I calculated the distance to the site's neighbours and density of states near the Fermi level for 13 point defects in crystals that contain phosphorus with LDA, using CP2K, and list the results below.

| crystal | crystal structure | defect | mean distance to neighbours (Å) | DOS within 0.4 eV of the Fermi level (states/eV per atom) |
|---|---|---|---|---|
| Ga2SbP | R3m | 25% Cd | 2.69 | 0.17 |
| AlGaPN | Pmm2 | Zn-doped, cell of 32 atoms | 2.19 | 0.12 |
| In4Sb2AsP | Cm | 25% Si, +3% biaxial strain in the (001) plane | 2.60 | 0.17 |
| SiP2 | Pa-3 | Sb-doped, cell of 24 atoms | 2.59 | 0.14 |
| As4P | Cm | Ge-doped, cell of 30 atoms | 2.50 | 0.16 |
| B4AsPN2 | P1 | 12.5% C | 1.54 | 0.09 |
| In2PTe | R-3m | Se-doped, cell of 28 atoms | 2.88 | 0.23 |
| GaInSbP | P3m1 | Cd-doped, cell of 36 atoms | 2.64 | 0.18 |
| Al2InPN2 | P3m1 | 12.5% C | 2.05 | 0.09 |
| P | Cmce | S-doped, cell of 24 atoms | 2.31 | 0.17 |
| MoP | WC type | 12.5% S | 2.43 | 0.36 |
| VInP2I2 | P-6m2 | Se-doped, cell of 24 atoms | 2.66 | 0.52 |
| AlGa2Sb2P | P3m1 | Se-doped, cell of 24 atoms | 2.56 | 0.17 |

Se-doped In2PTe has the largest distance to the site's neighbours in the table, at 2.88 Å, and B4AsPN2 with 12.5% C the smallest, at 1.54 Å. Crystals with a higher density of states near the Fermi level mostly have a larger distance to the site's neighbours as well. The tendency does not hold for MoP with 12.5% S and Ga2SbP with 25% Cd. Although MoP with 12.5% S has the higher density of states near the Fermi level, 0.36 states/eV per atom compared with 0.17 states/eV per atom, its distance to the site's neighbours of 2.43 Å is smaller than the 2.69 Å of Ga2SbP with 25% Cd.